## Calculated effective electron mass and minimum direct gap of crystals that contain zinc

For 14 crystals that contain zinc, the effective electron mass and minimum direct gap given below were calculated with PBE using SIESTA 5.4.2. Structures had previously been relaxed with r2SCAN. Unlike the other quantities, the mean atomic mass is taken from the formula rather than calculated.

| crystal | structure | electron mass (mₑ) | mean atomic mass (u) | minimum direct gap (eV) |
|---|---|---|---|---|
| ZnCd5Te6 | P31m | 0.1 | 116.09 | 0.852 |
| Zn5Te4Se | R3m | 0.1 | 91.63 | 0.917 |
| Zn2CdSe3 | P3m1 | 0.1 | 80.01 | 0.964 |
| Mg3Zn2Cd3O8 | Pmm2 | 0.2 | 41.81 | 1.135 |
| Zn2TeSe | Pm | 0.1 | 84.33 | 1.162 |
| Zn4CdS5 | P3m1 | 0.2 | 53.42 | 1.663 |
| Cs2ZnPbBr6 | P4/mmm | 0.4 | 101.78 | 2.043 |
| Mg3Zn3SeS5 | P3m1 | 0.2 | 42.36 | 2.092 |
| Mg5ZnTe6 | P31m | 0.2 | 79.38 | 2.306 |
| MgZnO2 | Pmmn | 0.3 | 30.42 | 2.361 |
| Mg4ZnCdO6 | Pm | 0.3 | 30.92 | 2.521 |
| Zn2SiSnO6 | R3 | 0.3 | 37.35 | 2.665 |
| ZnCdW2O8 | P2 | 1.8 | 56.12 | 2.963 |
| MgZnSi2O6 | C2/c | 0.5 | 24.18 | 4.524 |

The largest minimum direct gap, 4.524 eV, belongs to MgZnSi2O6, the smallest, 0.852 eV, to ZnCd5Te6. Effective electron mass and minimum direct gap tend to rise together, a larger effective electron mass mostly going with a larger minimum direct gap.

The tendency does not hold for Cs2ZnPbBr6 and Mg5ZnTe6: the effective electron mass of Cs2ZnPbBr6 is larger (0.4 mₑ against 0.2 mₑ), while its minimum direct gap is smaller (2.043 eV against 2.306 eV). The mean minimum direct gap is 2.695 eV for the 6 crystals that contain oxygen and 1.500 eV for the remainder.